### Density and volume per atom of crystals of space group I-4m2: calculated values

Listed below are 8 crystals of space group I-4m2 with their density and volume per atom. These are calculated values, obtained with PET-OMAD-S in UPET. The mean atomic mass is simply derived from the formula and is not a calculated result.

\begin{tabular}{lrrr}
\hline
crystal & mean atomic mass (u) & density (g/cm³) & volume per atom (Å³) \\
\hline
Cd3Te2Se & 111.90 & 5.786 & 32.117 \\
GaIn2Bi2P & 124.72 & 6.621 & 31.277 \\
Cd5SeS4 & 76.93 & 5.032 & 25.385 \\
Si4Ge5Pb & 68.27 & 4.930 & 22.996 \\
Al2Ga3As5 & 63.77 & 4.645 & 22.799 \\
Al2Ga3P5 & 41.80 & 3.427 & 20.253 \\
Hf2Ti2CN & 79.79 & 9.258 & 14.310 \\
Al2Ga3N5 & 33.32 & 5.019 & 11.024 \\
\hline
\end{tabular}

There is a general tendency for the density to be higher where the mean atomic mass is higher. This does not hold for Al2Ga3As5 and Al2Ga3N5. The mean atomic mass of Al2Ga3As5 is higher, at 63.77 u against 33.32 u, but its density is lower, at 4.645 g/cm³ against 5.019 g/cm³. Al2Ga3As5 is less dense than Al2Ga3N5 even though its atoms are heavier. The reason is that they take up more room, with a volume per atom of 22.799 Å³ against 11.024 Å³. The series Al2Ga3N5 5.019 g/cm³, Al2Ga3P5 3.427 g/cm³, Al2Ga3As5 4.645 g/cm³ varies a single element down its group, but the density rises at some steps and falls at others.